We calculate the surface energy, band gap, electron affinity and ionisation energy of 9 films that contain oxygen with PBEsol, using Quantum ESPRESSO, and collect the results in the table below.

```
crystal        crystal structure    film  surface energy (J/m²)  band gap (eV)  electron affinity (eV)  ionisation energy (eV)
ZrSiO4(100)                I-4m2   7.4 Å                  0.741          3.195                    2.64                   5.834
MgO(11-20)              wurtzite   6.6 Å                  1.442          3.101                    2.62                   5.717
ZrTiO4(010)                   Pc  14.9 Å                  1.148          3.001                    4.17                   7.174
MgHfTiO5(100)               C2/m  10.0 Å                  1.410          2.623                    4.68                   7.301
Y2O3(001)                P-42_1c   8.8 Å                  1.300          2.406                    1.66                   4.069
Ga2O3(10-11)                R-3c   4.1 Å                  1.427          2.316                    4.74                   7.061
TiGeO4(100)               Pmn2_1   7.3 Å                  1.899          1.665                    4.45                   6.112
Nb2O5(100)                  C2/m  19.3 Å                  0.739          1.106                    4.69                   5.799
PbO2(100)                   Pbcn   7.6 Å                  1.156          0.493                    7.28                   7.775
```

ZrSiO4(100) has the largest band gap in the table, 3.195 eV, and PbO2(100) has the smallest, 0.493 eV. In general, a larger electron affinity goes with a smaller band gap in this table.

Compare ZrSiO4(100) and Y2O3(001): the electron affinity is 2.64 eV for ZrSiO4(100) and 1.66 eV for Y2O3(001), while the band gap is 3.195 eV and 2.406 eV. So ZrSiO4(100) has the larger electron affinity but a larger band gap. MgHfTiO5(100) (4.68 eV) and Nb2O5(100) (4.69 eV) hardly differ in electron affinity. Their band gap values, 2.623 eV and 1.106 eV, differ clearly.